Calculated values of the band gap, mean nearest-neighbour distance and density for 8 crystals that contain cadmium are summarized below. The calculations used vdW-DF3-opt1 as implemented in Quantum ESPRESSO.

```
crystal      structure  band gap (eV)  mean nearest-neighbour distance (Å)  density (g/cm³)
ZnCd3S4          P-43m           1.10                               2.4144              4.7
CdTe               R3m           0.58                               2.8253              5.7
CdSn4S5             I4           0.22                               2.7584              5.3
CdCuAgSiSe4        I-4           0.18                               2.4054              5.5
SrCd2O3           Cmmm           0.00                               2.2355              6.2
CdAgAuSiSe4        I-4           0.00                               2.4321              6.3
Cd2HgSe3          P3m1           0.00                               2.6427              6.4
CdSn4Se5          I4/m           0.00                               2.8838              6.3
```

In general, the density is lower where the band gap is larger, with some exceptions. Compared with CdSn4S5, CdTe has a larger band gap (0.58 eV versus 0.22 eV) but a density that is higher (5.7 g/cm³ versus 5.3 g/cm³), contrary to the general tendency. A mean density of 6.1 g/cm³ is found for the 4 crystals that contain selenium, compared with 5.5 g/cm³ for the rest. The highest density in the table belongs to Cd2HgSe3 (6.4 g/cm³), and the lowest to ZnCd3S4 (4.7 g/cm³).